Here are 14 crystals of space group P3m1 with their elastic constant C33 and shear modulus. The values come from PET-OMAD-S calculations run in UPET 0.3.1.

```
crystal,C33 (GPa),shear modulus (GPa)
TiNbCN,539.77,134.71
Si4PbC5,448.35,128.95
Ti3Ta2,237.61,23.89
Ag9Pd5,223.57,44.53
ZrGeC2,219.87,48.66
Si4Ge3Pb2C3,211.15,48.53
CuBSe2,207.11,23.63
Ag9Au5,193.37,37.47
AgGaS2,181.72,12.79
Cu2TeS,112.04,10.46
Cd8TeSe3S4,85.51,14.98
SiSn2Pb,79.81,16.53
BaSrHgBi2,50.03,13.94
RbAu3IN,14.01,7.00
```

Of all the crystals here, RbAu3IN has the lowest shear modulus, 7.00 GPa, and TiNbCN the highest, 134.71 GPa. Elastic constant C33 and shear modulus tend to move together here. The crystals with a higher elastic constant C33 mostly show a higher shear modulus.

Compare Ti3Ta2 and Si4Ge3Pb2C3: Ti3Ta2 has an elastic constant C33 of 237.61 GPa and Si4Ge3Pb2C3 one of 211.15 GPa, so Ti3Ta2 has the higher elastic constant C33. Its shear modulus is lower, though: 23.89 GPa for Ti3Ta2, 48.53 GPa for Si4Ge3Pb2C3. Mean shear modulus: 90.21 GPa for the 4 crystals that contain carbon, 20.52 GPa for all others.